### Distance to the site's neighbours, change in volume per atom and gap between filled and empty levels of point defects in crystals that contain tantalum

For 8 point defects in crystals that contain tantalum, the distance to the site's neighbours, change in volume per atom and gap between filled and empty levels were calculated with r2SCAN+D3(BJ)-ATM, using the unnamed plane-wave code, and the results are collected in the following table.

```
crystal	crystal structure	defect	mean distance to neighbours (Å)	change in volume (%)	gap between filled and empty levels (eV)
Ca2Ta2O7	Fd-3m	S-doped, cell of 44 atoms	2.33	2.664	2.21
YTaO4	P2/c	Ca-doped, cell of 24 atoms	2.42	0.620	0.00
Ta2O5	Cmmm	Au-doped, cell of 28 atoms	1.97	-0.232	1.03
TaAs	I4_1md	W-doped, cell of 36 atoms	2.58	-0.478	0.00
Mg2TaN3	C2/m	Sn-doped, cell of 36 atoms	2.18	0.901	0.00
Ta3S5	P1	10% Cl	2.54	1.616	0.00
LaTaO4	Cmc2_1	12.5% Se	2.71	12.683	2.28
ScTaO4	Pnc2	La-doped, cell of 24 atoms	2.36	4.889	3.97
```

On the whole, the crystals with the larger change in volume per atom are also those with the larger gap between filled and empty levels. Ta3S5 with 10% Cl and Au-doped Ta2O5 form an exception: with change in volume per atom values of 1.616 % and -0.232 %, the gap between filled and empty levels of Ta3S5 with 10% Cl (0.00 eV) is smaller than that of Au-doped Ta2O5 (1.03 eV). A mean gap between filled and empty levels of 1.90 eV is found for the 5 crystals that contain oxygen, compared with 0.00 eV for the rest.